For 11 films that contain sulfur, the band gap and surface energy were calculated with PBE using GPAW 26.7.0, and the results are collected in the following table.

<table>
<tr><th>crystal</th><th>crystal structure</th><th>film</th><th>band gap (eV)</th><th>surface energy (J/m²)</th></tr>
<tr><td>Ge2TeS(010)</td><td>Cm</td><td>6.0 Å</td><td>0.816</td><td>0.287</td></tr>
<tr><td>AgPS3(110)</td><td>C2/m</td><td>22.6 Å</td><td>1.384</td><td>0.046</td></tr>
<tr><td>ZnCdSeS(11-20)</td><td>P3m1</td><td>6.1 Å</td><td>1.997</td><td>0.228</td></tr>
<tr><td>Zn2SeS(010)</td><td>Pmc2_1</td><td>20.5 Å</td><td>1.587</td><td>0.311</td></tr>
<tr><td>Zn2BeTeS2(010)</td><td>Imm2</td><td>5.9 Å</td><td>0.915</td><td>0.419</td></tr>
<tr><td>MnS2(001)</td><td>Pa-3</td><td>11.0 Å</td><td>0.000</td><td>0.803</td></tr>
<tr><td>BaS2(100)</td><td>Cmmm</td><td>8.6 Å</td><td>0.975</td><td>0.711</td></tr>
<tr><td>ZnCdHg2S4(010)</td><td>Cm</td><td>6.2 Å</td><td>1.374</td><td>0.284</td></tr>
<tr><td>Cu2GeS3(010)</td><td>Cc</td><td>5.7 Å</td><td>0.000</td><td>0.468</td></tr>
<tr><td>CdHgS2(11-20)</td><td>P3m1</td><td>8.4 Å</td><td>1.354</td><td>0.226</td></tr>
<tr><td>BeCd2Se2S(010)</td><td>Imm2</td><td>6.1 Å</td><td>1.348</td><td>0.375</td></tr>
</table>

The surface energy ranges from 0.046 J/m² for AgPS3(110) to 0.803 J/m² for MnS2(001). Crystals with a higher surface energy tend to have a smaller band gap, although the relation is not strict. A case that does not fit is that of Zn2SeS(010) and CdHgS2(11-20). The surface energy is 0.311 J/m² for Zn2SeS(010) and 0.226 J/m² for CdHgS2(11-20), and the band gap is 1.587 eV and 1.354 eV, so the crystal with the higher surface energy here has the larger band gap.